Calculated with SevenNet-0 in SevenNet 0.13.0, the mean nearest-neighbour distances of 11 crystals of space group Cmm2 are collected in the table below. The column of mean atomic mass needs no calculation, since it follows from the formula.

```
crystal      mean nearest-neighbour distance (Å)  mean atomic mass (u)
TiSiSn2O8                                   1.90                    37
ZrGeSn2O8                                   2.00                    44
Ba3ZrTi2O9                                  2.13                    50
Zr3NbGe2C2                                  2.23                    67
HfTi2MoO8                                   1.98                    42
ZrFe3Mo3Si6                                 2.48                    55
Zn3Al2Ge3N8                                 1.88                    36
SiGeSn2O8                                   1.89                    39
Hf2TaVO8                                    2.02                    60
CuSn2O3                                     2.05                    58
Zr3HfNb2Zn6                                 2.76                    86
```

The mean nearest-neighbour distance ranges from 1.88 Å for Zn3Al2Ge3N8 to 2.76 Å for Zr3HfNb2Zn6. Taken over the whole table, a larger mean nearest-neighbour distance is mostly found together with a higher mean atomic mass. Compare Hf2TaVO8 and Ba3ZrTi2O9. Although the mean atomic mass of Hf2TaVO8 is higher (60 u against 50 u), its mean nearest-neighbour distance (2.02 Å) is smaller than the 2.13 Å of Ba3ZrTi2O9.